This table gives density of states near the Fermi level, surface energy and work function for 6 films with (001) faces that contain molybdenum. They were computed in SIESTA at the LDA level.

| crystal | crystal structure | film | DOS within 0.2 eV of the Fermi level (states/eV per atom) | surface energy (J/m²) | work function (eV) |
|---|---|---|---|---|---|
| Pt2Mo(001) | Immm | 4.1 Å | 1.9 | 3.3 | 5.66 |
| Nb2WMo2(001) | C2/m | 8.2 Å | 1.0 | 3.6 | 3.77 |
| WMo2(001) | Fmmm | 6.7 Å | 1.0 | 3.5 | 4.66 |
| W2Mo(001) | Fmmm | 6.7 Å | 0.9 | 3.9 | 4.88 |
| PtMo(001) | Pmma | 14.7 Å | 0.8 | 2.8 | 5.26 |
| MoB(001) | Cmcm | 10.7 Å | 0.6 | 4.1 | 4.45 |

Across the table, the surface energy tends to be lower in crystals whose work function is larger. Compare Pt2Mo(001) and PtMo(001): the work function is 5.66 eV for Pt2Mo(001) and 5.26 eV for PtMo(001), while the surface energy is 3.3 J/m² and 2.8 J/m². So the crystal with the larger work function here has the higher surface energy.

The largest work function in the table belongs to Pt2Mo(001), at 5.66 eV, and the smallest to Nb2WMo2(001), at 3.77 eV. Of the crystals, 3 contain tungsten. Their mean work function is 4.44 eV, compared with 5.12 eV for the remainder.